# Calculated volume per atom and estimated Vickers hardness of crystals of four elements

The table below lists the calculated volume per atom and estimated Vickers hardness of 13 crystals of four elements. All values were obtained with PET-OMAD-S in UPET 0.3.1.

```json
[
  {"crystal": "Al2GaAs2P", "structure": "Cm", "volume per atom (Å³)": 22.0, "estimated Vickers hardness (GPa)": 5.7},
  {"crystal": "InBSbAs", "structure": "R3m", "volume per atom (Å³)": 22.8, "estimated Vickers hardness (GPa)": 5.5},
  {"crystal": "Ga4SbAs2P", "structure": "I-42m", "volume per atom (Å³)": 23.3, "estimated Vickers hardness (GPa)": 5.8},
  {"crystal": "AlIn2SbAs2", "structure": "Cm", "volume per atom (Å³)": 28.2, "estimated Vickers hardness (GPa)": 3.8},
  {"crystal": "Si8Ge2SnC", "structure": "C2", "volume per atom (Å³)": 19.4, "estimated Vickers hardness (GPa)": 7.3},
  {"crystal": "AlGaInAs3", "structure": "Cm", "volume per atom (Å³)": 24.5, "estimated Vickers hardness (GPa)": 4.6},
  {"crystal": "GaInAsP", "structure": "Pm", "volume per atom (Å³)": 24.0, "estimated Vickers hardness (GPa)": 4.9},
  {"crystal": "Al4SbAsP2", "structure": "Cm", "volume per atom (Å³)": 23.0, "estimated Vickers hardness (GPa)": 5.4},
  {"crystal": "Al3GaAs3P", "structure": "R3m", "volume per atom (Å³)": 22.2, "estimated Vickers hardness (GPa)": 5.6},
  {"crystal": "AlGaIn4N6", "structure": "P3m1", "volume per atom (Å³)": 14.0, "estimated Vickers hardness (GPa)": 9.0},
  {"crystal": "Si4Ge2SnC3", "structure": "Cm", "volume per atom (Å³)": 15.1, "estimated Vickers hardness (GPa)": 11.4},
  {"crystal": "AlIn2SbP2", "structure": "I-4m2", "volume per atom (Å³)": 26.2, "estimated Vickers hardness (GPa)": 3.3},
  {"crystal": "Al2Ga2Sb3As", "structure": "Pm", "volume per atom (Å³)": 27.2, "estimated Vickers hardness (GPa)": 4.4}
]
```

Among these crystals, Si4Ge2SnC3 has the highest estimated Vickers hardness (11.4 GPa), while AlIn2SbP2 has the lowest (3.3 GPa). When the crystals are compared pairwise, the one with the higher estimated Vickers hardness mostly has the smaller volume per atom. Against this trend, Ga4SbAs2P has a higher estimated Vickers hardness than InBSbAs (5.8 GPa versus 5.5 GPa), and still the volume per atom of Ga4SbAs2P is larger: 23.3 Å³ against 22.8 Å³. Averaged over the 9 crystals that contain arsenic, the estimated Vickers hardness is 5.1 GPa. For the remaining crystals the average is 7.8 GPa.